Calculations with UPET at the PET-OMAD-S level have now been completed for 7 crystals of space group I4_1/amd, and the table gives their elastic constant C33 and Poisson's ratio.

<table>
<tr><th>crystal</th><th>C33 (GPa)</th><th>Poisson's ratio</th></tr>
<tr><td>CrB</td><td>559.8</td><td>0.206</td></tr>
<tr><td>ScPO4</td><td>392.1</td><td>0.275</td></tr>
<tr><td>LuAsO4</td><td>311.9</td><td>0.298</td></tr>
<tr><td>NbAl</td><td>261.7</td><td>0.316</td></tr>
<tr><td>LuVO4</td><td>256.8</td><td>0.309</td></tr>
<tr><td>BaCu2O2</td><td>168.5</td><td>0.376</td></tr>
<tr><td>Sn</td><td>103.7</td><td>0.398</td></tr>
</table>

Where the Poisson's ratio is higher, the elastic constant C33 is usually lower. Against this trend, NbAl has a higher Poisson's ratio than LuVO4 (0.316 and 0.309), but its elastic constant C33 of 261.7 GPa is higher than the 256.8 GPa of LuVO4. The highest elastic constant C33 in the table belongs to CrB, at 559.8 GPa, and the lowest to Sn, at 103.7 GPa.